Calculated with LDA in VASP, the lattice parameter c and band gap of 6 crystals of space group Pmn2_1 that contain nitrogen are collected in the table below. The mean atomic mass is not a calculated result but follows from the formula.

```
crystal  mean atomic mass (u)  c (Å)  band gap (eV)
GaInN2                     53  5.366          0.567
GaAlN2                     31  5.058          3.001
InAlN2                     42  5.255          1.189
NbWCN                      76  5.049          0.000
TaWCN                      98  5.044          0.000
Al2AsN                     36  4.725          0.000
```

In general, a larger lattice parameter c goes with a larger band gap in this table. Compare GaInN2 and GaAlN2. Although the lattice parameter c of GaInN2 is larger (5.366 Å against 5.058 Å), its band gap (0.567 eV) is smaller than the 3.001 eV of GaAlN2.

With a lattice parameter c of 5.058 Å for GaAlN2 and 5.049 Å for NbWCN, the two are almost alike in this respect, while their band gaps of 3.001 eV and 0.000 eV differ clearly. Averaged over the 3 crystals that contain aluminium, the band gap comes to 1.397 eV. For the others the mean is 0.189 eV.